The mean nearest-neighbour distance and formation energy of 9 crystals that contain carbon were calculated with MACE-MPA-0 in MACE, and the results are collected in the following table. The mean atomic mass is simply obtained from the formula of each crystal, not from the calculations.

```
crystal   structure  mean nearest-neighbour distance (Å)  formation energy (eV/atom)  mean atomic mass (u)
Si7SnC8         R3m                                 1.91                     -0.0855                  25.7
Na2PtC2       P-3m1                                 1.99                     -0.1152                  53.0
Ti2C          Fd-3m                                 2.11                     -0.6834                  35.9
V8CN         P4/mmm                                 2.13                     -0.3109                  43.4
Ta2Nb4C3       C2/m                                 2.19                     -0.5634                  85.5
WC        NiAs type                                 2.20                     -0.0349                  97.9
HfTa4C5        Immm                                 2.24                     -0.7481                  96.2
Hf3C2      P6_3/mmc                                 2.25                     -0.7690                 111.9
Ta3Nb2C5         Cm                                 2.26                     -0.2361                  78.9
```

The mean nearest-neighbour distance ranges from 1.91 Å for Si7SnC8 up to 2.26 Å for Ta3Nb2C5. As a rule, though not without exceptions, a larger mean nearest-neighbour distance goes together with a higher mean atomic mass in this table. One exception is Ta3Nb2C5 compared with WC. Its mean nearest-neighbour distance of 2.26 Å exceeds the 2.20 Å of WC, while its mean atomic mass of 78.9 u is lower than the 97.9 u of WC.